**Crystals that contain molybdenum: shear modulus, Poisson's ratio and longitudinal speed of sound**

In the table below, 11 crystals that contain molybdenum are listed together with their shear modulus, Poisson's ratio and longitudinal speed of sound, which were calculated with MACE-MPA-0 using MACE 0.3.16.

| crystal | structure | shear modulus (GPa) | Poisson's ratio | longitudinal speed of sound (km/s) |
|---|---|---|---|---|
| MoP2 | Pa-3 | 12.36 | 0.4505 | 5.34 |
| Hf2WMoO10 | Pm | 12.61 | 0.2946 | 2.88 |
| VMoTe2 | P-3m1 | 35.73 | 0.3060 | 4.07 |
| NbMo | P4/nmm | 65.99 | 0.3756 | 5.97 |
| CoMo7 | Cmmm | 91.06 | 0.3506 | 6.29 |
| HfIr2MoSi2 | Pmn2_1 | 92.50 | 0.3291 | 5.23 |
| Zr3NbWMoN6 | Cm | 105.25 | 0.3303 | 6.89 |
| CrMo5Si2 | P-4m2 | 115.24 | 0.3124 | 7.09 |
| NbWMo2 | Heusler | 122.48 | 0.3290 | 6.37 |
| RhMo | P4/mmm | 158.39 | 0.2688 | 6.71 |
| TiMo2N3 | P-6m2 | 174.74 | 0.2930 | 8.72 |

A higher longitudinal speed of sound tends to go with a higher shear modulus in this table. This does not hold for MoP2 and VMoTe2. The longitudinal speed of sound of MoP2 is higher (5.34 km/s against 4.07 km/s), but its shear modulus is lower (12.36 GPa against 35.73 GPa). A further exception is given by NbMo and HfIr2MoSi2. The higher longitudinal speed of sound is found for NbMo (5.97 km/s against 5.23 km/s), yet its shear modulus (65.99 GPa) is lower than that of HfIr2MoSi2 (92.50 GPa). The highest shear modulus in the table is found for TiMo2N3 (174.74 GPa), the lowest for MoP2 (12.36 GPa).